## Computed ionisation energy, electron affinity and band gap in films with (100) faces

The table below lists the ionisation energy, electron affinity and band gap of 12 films with (100) faces, which I calculated with HSEsol in VASP. The geometries came from an earlier relaxation with PBE.

```
crystal         crystal structure    film  ionisation energy (eV)  electron affinity (eV)  band gap (eV)
In2TeS(100)                Pmn2_1   6.4 Å                    5.82                   4.934           0.89
In2SbAs(100)               Pmn2_1   6.8 Å                    5.20                   4.319           0.88
LiAgF2(100)                Pmn2_1   9.4 Å                    7.39                   4.610           2.77
InTe(100)                  I4/mcm   4.3 Å                    5.40                   4.286           1.12
HfTiO4(100)                Pmn2_1   3.9 Å                    8.74                   2.856           5.88
AlGa2As3(100)               I-4m2  10.2 Å                    5.55                   4.099           1.45
Al2SbAs(100)                P-4m2  14.8 Å                    5.38                   4.232           1.15
CuBiSeO(100)               P4/nmm   7.9 Å                    4.93                   3.742           1.19
GaIn2N3(100)                I-4m2   6.9 Å                    6.08                   4.662           1.42
ZrGeO4(100)                 I-4m2   3.9 Å                    8.99                   4.230           4.76
SnPb4SeS4(100)               I4mm   4.3 Å                    5.29                   3.070           2.22
SiGeO4(100)                  Cmmm  15.3 Å                    9.34                   5.011           4.33
```

Crystals with a larger band gap mostly had a higher ionisation energy as well. This did not hold for SnPb4SeS4(100) compared with In2TeS(100). With a larger band gap of 2.22 eV against 0.89 eV, SnPb4SeS4(100) still had a lower ionisation energy, 5.29 eV against 5.82 eV. The comparison of HfTiO4(100) with SiGeO4(100) was one more case that did not follow the trend. The band gap was larger for HfTiO4(100), at 5.88 eV compared with 4.33 eV for SiGeO4(100), yet the ionisation energy of HfTiO4(100) was lower, at 8.74 eV compared with 9.34 eV.